# A table of distance to the site's neighbours and change in volume per atom for point defects in crystals that contain carbon

I calculated the distance to the site's neighbours and change in volume per atom of 7 point defects in crystals that contain carbon with MACE-MPA-0+D3(BJ), using MACE, and the values are collected below.

| crystal | crystal structure | defect | mean distance to neighbours (Å) | change in volume (%) |
|---|---|---|---|---|
| HfSiC2 | R3m | Ta-doped, cell of 28 atoms | 2.02 | −1.1 |
| TiC | zinc blende | 6.25% N | 2.00 | −0.4 |
| SiC | R3m | 14.3% N | 1.93 | −0.8 |
| Al4C3 | R-3m | Se-doped, cell of 49 atoms | 1.85 | 1.3 |
| Si7GeC8 | P3m1 | 4.76% P | 1.83 | −0.1 |
| CuSeCN | R3m | Cl-doped, cell of 32 atoms | 1.62 | 2.5 |
| K2CO3 | C2/c | 25% B | 1.38 | 0.5 |

Most crystals with a larger change in volume per atom have a smaller distance to the site's neighbours. Compared with SiC with 14.3% N, TiC with 6.25% N has a larger change in volume per atom (−0.4 % against −0.8 %) and still a distance to the site's neighbours that is larger (2.00 Å against 1.93 Å).

At the top of the range in change in volume per atom is Cl-doped CuSeCN with 2.5 %, at the bottom Ta-doped HfSiC2 with −1.1 %. The mean change in volume per atom is −0.7 % for the 3 crystals that contain silicon and 1.0 % for the remaining ones.